Calculated volume per atom, density and formation energy of crystals that contain iron

Calculations with PET-OMat-S in UPET 0.3.1 give the volume per atom, density and formation energy of the 10 crystals that contain iron shown in the table. The mean atomic mass comes straight from the formula. It is not an output of the calculations.

| crystal | volume per atom (Å³) | density (g/cm³) | formation energy (eV/atom) | mean atomic mass (u) |
|---|---|---|---|---|
| Fe13Ni3 (P4/mmm) | 11.55 | 8.108 | 0.021 | 56 |
| MnFe5CoNi (P4/mmm) | 11.34 | 8.269 | 0.046 | 56 |
| Gd2Fe3Ru3Si4 (P2/m) | 15.30 | 8.117 | −0.570 | 75 |
| FeAg3 (Cu3Au type) | 16.73 | 9.418 | 0.342 | 95 |
| MnAlFe2 (Heusler) | 11.47 | 7.010 | −0.205 | 48 |
| FeCoNi2 (P4mm) | 11.02 | 8.749 | −0.016 | 58 |
| FePd3B4 (Pm) | 9.99 | 8.693 | −0.051 | 52 |
| TlFeAg2S4 (I-4) | 23.62 | 5.309 | −0.175 | 76 |
| MnFeAs (P4/nmm) | 13.64 | 7.536 | −0.172 | 62 |
| FeCo7 (Cmm2) | 10.87 | 8.945 | 0.006 | 59 |

Which crystal has the largest volume per atom? It is TlFeAg2S4, at 23.62 Å³. The smallest belongs to FePd3B4, at 9.99 Å³. Now compare volume per atom and mean atomic mass. Crystals with a larger volume per atom mostly have a higher mean atomic mass as well. This is a tendency, not a strict rule. The trend does not hold for every pair. Compare MnAlFe2 with FeCo7. The volume per atom of MnAlFe2 is 11.47 Å³, that of FeCo7 is 10.87 Å³. But the mean atomic mass of MnAlFe2 is lower, at 48 u against 59 u. Now group the crystals. Take the 3 that contain cobalt. Their volume per atom averages 11.08 Å³. For the rest, the average is 14.61 Å³.